# Crystals of space group Imm2: effective electron mass, volume per atom and band gap

The table holds effective electron mass, volume per atom and band gap for 6 crystals of space group Imm2. The values come from PBEsol calculations run in GPAW 26.7.0. Caution: not every crystal here is known to be makeable, and some exist only on paper.

| crystal | electron mass (mₑ) | volume per atom (Å³) | band gap (eV) |
|---|---|---|---|
| CsTlP2S6 | 0.7 | 26.8 | 1.6 |
| SnSiO4 | 0.7 | 20.9 | 2.8 |
| Cd2PbS3 | 0.6 | 27.5 | 1.7 |
| ZrSi2GeO8 | 0.4 | 9.6 | 2.6 |
| CsRbSnI5F | 0.2 | 41.2 | 0.5 |
| MgZn2Te3 | 0.1 | 29.6 | 1.5 |

As a rule, a larger volume per atom goes with a smaller band gap, though not in every case. SnSiO4 and ZrSi2GeO8 do not fit. The volume per atom is larger for SnSiO4 (20.9 Å³ against 9.6 Å³), while the band gap of SnSiO4 is larger (2.8 eV against 2.6 eV). Of all entries, SnSiO4 has the largest band gap, at 2.8 eV, and CsRbSnI5F the smallest, at 0.5 eV.